**On the Young's modulus and formation energy of crystals that contain lutetium**

We consider here 14 crystals that contain lutetium, whose Young's modulus and formation energy were computed with SevenNet-l3i5 in SevenNet and are listed in the table that follows.

| crystal | structure | Young's modulus (GPa) | formation energy (eV/atom) |
|---|---|---|---|
| LuYNi4Si4 | C2/m | 153 | -0.860 |
| LuZrAu2Pt2 | Cm | 116 | -0.972 |
| DyLuPt2Bi2 | P-4m2 | 80 | -1.022 |
| Lu3In2N5 | C2/m | 237 | -1.059 |
| LuZrPt4 | C2/m | 133 | -1.075 |
| LuYBi2O6 | P3m1 | 91 | -2.318 |
| Lu3GaO6 | R3 | 172 | -3.158 |
| LaLuAl2O6 | P4/mmm | 282 | -3.218 |
| Ce2LuYO6 | P3m1 | 91 | -3.391 |
| La3LuZr4O14 | R-3m | 204 | -3.446 |
| La2LuYO6 | P3m1 | 68 | -3.454 |
| Gd4LuSc3O12 | P-1 | 186 | -3.515 |
| LaLuF6 | P2/m | 84 | -4.127 |
| LuYF6 | P2/m | 112 | -4.143 |

The Young's modulus is highest for LaLuAl2O6, with 282 GPa, and lowest for La2LuYO6, with 68 GPa. Within this table, the Young's modulus and the formation energy show no clear relation to one another. Those crystals that contain yttrium, 5 in number, average 103 GPa in Young's modulus, whereas the rest average 166 GPa.